Listed here are 13 crystals that contain hydrogen with their volume per atom and density, all calculated with LDA using SIESTA.

```
crystal            structure  volume per atom (Å³)  density (g/cm³)
AgHS                  Pmc2_1                 15.61            4.996
MoH6                   Im-3m                  6.59            3.673
Ag2PtH2                 Immm                 11.05           12.408
Mg3H3N                 Pm-3m                 10.44            2.043
LiAg2H6                 P321                  8.54            4.942
HfTiH4                P4/mmm                  7.60            8.387
SrHCl                 P4/nmm                 18.15            3.783
AlH3                    R-3c                  7.81            1.595
TiSnH6                 Fm-3m                 13.09            2.738
TiH2                  I4/mmm                  6.81            4.056
GeH4                    Cmcm                  7.53            3.382
Li3Ag3H5Br              P3m1                 10.96            5.419
CaLiH3      cubic perovskite                  8.80            1.888
```

No clear pattern links the volume per atom to the density in these data. The density of a crystal equals its mean atomic mass over its volume per atom. Taking the mass in u and the volume in Å³, the quotient multiplied by 1.6605 is the density in g/cm³. Of the crystals listed, SrHCl has the largest volume per atom (18.15 Å³) and MoH6 the smallest volume per atom (6.59 Å³). The volume per atom of Ag2PtH2, 11.05 Å³, is close to that of Li3Ag3H5Br, 10.96 Å³. Their densities, however, are 12.408 g/cm³ and 5.419 g/cm³.